The 9 films that contain aluminium below are listed with their ionisation energy, mean nearest-neighbour distance, surface energy and minimum direct gap, computed by PBE in GPAW 26.7.0.

\begin{tabular}{lrrrrrr}
\hline
crystal & crystal structure & film & ionisation energy (eV) & mean nearest-neighbour distance (Å) & surface energy (J/m²) & minimum direct gap (eV) \\
\hline
NaAlO2(010) & Pna2\_1 & 7.1 Å & 5.70 & 1.868 & 1.4 & 3.04 \\
Al2AsP(010) & Cm & 6.0 Å & 5.44 & 2.385 & 0.8 & 0.36 \\
AlAgO2(11-20) & R-3m & 5.8 Å & 5.34 & 1.890 & 1.0 & 1.47 \\
AlGa2SbAs2(010) & Cm & 4.2 Å & 5.20 & 2.473 & 0.4 & 1.56 \\
AlGaInAs3(100) & Imm2 & 4.2 Å & 5.18 & 2.468 & 0.5 & 1.43 \\
GaAlAs2(11-20) & R3m & 8.1 Å & 5.18 & 2.468 & 0.6 & 1.41 \\
Al2GaSbAs2(010) & Cm & 8.4 Å & 5.08 & 2.505 & 0.6 & 1.23 \\
AlIn2As3(11-20) & P3m1 & 8.5 Å & 5.07 & 2.558 & 0.5 & 1.08 \\
CaAl2GaAs(11-20) & P3m1 & 4.2 Å & 4.20 & 2.638 & 0.6 & 0.76 \\
\hline
\end{tabular}

Crystals with a higher ionisation energy tend to have a smaller mean nearest-neighbour distance. Counter to this, AlGa2SbAs2(010) combines a higher ionisation energy than AlGaInAs3(100) (5.20 eV against 5.18 eV) with a larger mean nearest-neighbour distance (2.473 Å against 2.468 Å). No crystal in the table exceeds CaAl2GaAs(11-20) in mean nearest-neighbour distance (2.638 Å), and none falls below NaAlO2(010) (1.868 Å).